The band gap and volume per atom of crystals that contain sulfur

Calculations with RPBE in GPAW 26.7.0 give the band gap and volume per atom of the 10 crystals that contain sulfur listed in the table below. The mean atomic mass needs no calculation of this kind, since the formula determines it.

\begin{tabular}{lrrrr}
\hline
crystal & structure & band gap (eV) & mean atomic mass (u) & volume per atom (Å³) \\
\hline
Zn4Se3S & P-43m & 1.342 & 66.31 & 23.49 \\
Y2SO2 & P-3m1 & 3.100 & 48.37 & 16.94 \\
MnHgS2 & P-4m2 & 0.000 & 79.91 & 25.39 \\
YTlS2 & R-3m & 1.608 & 89.35 & 27.61 \\
HgPbS2 & P-4m2 & 0.642 & 117.98 & 32.81 \\
Zr3Te2S & R32 & 0.000 & 93.49 & 22.56 \\
BeS & zinc blende & 3.328 & 20.54 & 14.96 \\
ZnS & zinc blende & 2.024 & 48.72 & 20.90 \\
Zn2SeS & P-4m2 & 1.507 & 60.45 & 22.60 \\
Ni2SeS & P-6m2 & 0.000 & 57.10 & 14.85 \\
\hline
\end{tabular}

On the whole, the volume per atom is larger where the mean atomic mass is higher. This is a tendency, not a strict law. One departure from the rule is found in Zr3Te2S, whose mean atomic mass of 93.49 u is higher than the 66.31 u of Zn4Se3S, while its volume per atom of 22.56 Å³ is smaller than the 23.49 Å³ of Zn4Se3S.

The same kind of exception appears when Ni2SeS is set beside Y2SO2. Here Ni2SeS has the higher mean atomic mass (57.10 u, compared with 48.37 u), and yet its volume per atom is smaller (14.85 Å³, compared with 16.94 Å³). The largest volume per atom in the table belongs to HgPbS2 (32.81 Å³), the smallest to Ni2SeS (14.85 Å³).